For 14 crystals that contain antimony I calculated the formation energy, density and mean nearest-neighbour distance with PBEsol, running the calculations in the unnamed code. The results are in the table that follows. The column for mean atomic mass needs no calculation. It follows from the formula of each crystal.

\begin{tabular}{lrrrr}
\hline
crystal & formation energy (eV/atom) & density (g/cm³) & mean nearest-neighbour distance (Å) & mean atomic mass (u) \\
\hline
Al6SbAs4P (Cm) & -0.39 & 3.6 & 2.438 & 51 \\
AlGaSbAs (Pmm2) & -0.21 & 4.7 & 2.524 & 73 \\
AlInSbAs3 (Imm2) & 0.01 & 4.8 & 2.580 & 81 \\
AlGa5SbAs5 (P3m1) & -0.27 & 5.1 & 2.471 & 73 \\
Ga4Sb3As (Amm2) & -0.15 & 5.5 & 2.555 & 90 \\
Ga2In2SbAs3 (R3m) & -0.16 & 5.5 & 2.541 & 89 \\
GaBSb2 (P3m1) & 0.29 & 5.9 & 2.395 & 81 \\
Sr4RuSbO8 (C2/m) & -2.26 & 5.9 & 2.116 & 50 \\
Zn3Sb2 (Pn-3m) & 0.18 & 6.0 & 2.703 & 88 \\
Li3Ag3SbAs (P3m1) & -0.31 & 6.1 & 2.637 & 68 \\
Ga4In4Bi4SbAs3 (R3m) & 0.01 & 6.5 & 2.661 & 120 \\
AlIn3Au2Sb6 (C222) & 0.05 & 6.6 & 2.695 & 125 \\
In3Ag3AuSb (Pmm2) & -0.01 & 9.7 & 2.867 & 123 \\
La4Pt4BiSb3 (P-43m) & -1.11 & 10.1 & 2.924 & 159 \\
\hline
\end{tabular}

Crystals with a larger mean nearest-neighbour distance mostly have a higher mean atomic mass as well. Compare Li3Ag3SbAs with GaBSb2. Although Li3Ag3SbAs has the larger mean nearest-neighbour distance, 2.637 Å against 2.395 Å, its mean atomic mass of 68 u is lower than that of GaBSb2, 81 u. Another case I want to point out involves AlInSbAs3 and Ga2In2SbAs3. I obtain a mean nearest-neighbour distance of 2.580 Å for AlInSbAs3 and 2.541 Å for Ga2In2SbAs3, so AlInSbAs3 has the larger mean nearest-neighbour distance. The mean atomic mass of AlInSbAs3, however, is lower, with 81 u for AlInSbAs3 against 89 u for Ga2In2SbAs3. A similar mean nearest-neighbour distance does not guarantee a similar mean atomic mass. Li3Ag3SbAs has 2.637 Å and Ga4In4Bi4SbAs3 has 2.661 Å, but their mean atomic masses are 68 u and 120 u. The largest mean nearest-neighbour distance in the table belongs to La4Pt4BiSb3, at 2.924 Å, and the smallest to Sr4RuSbO8, at 2.116 Å.